Here is what I got for 7 crystals of four elements. The table lists their maximum atomic spin moment and density of states near the Fermi level, all calculated with r2SCAN in the unnamed code.

```
crystal             max. spin moment of an atom (μB)  DOS within 0.2 eV of the Fermi level (states/eV per atom)
Ni2Ru2SiGe (P4mm)                                1.2                                                       0.50
Ba2NbFeO6 (P4/mmm)                               3.8                                                       0.14
CrWPO (P4/nmm)                                   2.7                                                       0.32
Sc2V2SiGe (P4mm)                                 0.2                                                       0.55
BaLaCo2O6 (P4/mmm)                               2.0                                                       0.46
Sr2TiMoO6 (I4/m)                                 0.9                                                       0.32
Co2Pt2GePb (P-6m2)                               1.9                                                       0.46
```

The density of states near the Fermi level ranges from 0.14 states/eV per atom for Ba2NbFeO6 up to 0.55 states/eV per atom for Sc2V2SiGe. Crystals with a larger maximum atomic spin moment mostly have a lower density of states near the Fermi level, though not in every case. One case that doesn't fit is BaLaCo2O6 compared with Sr2TiMoO6. The maximum atomic spin moment of BaLaCo2O6 is 2.0 μB and that of Sr2TiMoO6 is 0.9 μB, but the density of states near the Fermi level of BaLaCo2O6 (0.46 states/eV per atom) is higher than the 0.32 states/eV per atom of Sr2TiMoO6. Averaged over the 3 crystals that contain germanium, the density of states near the Fermi level is 0.50 states/eV per atom. For the rest it is 0.31 states/eV per atom.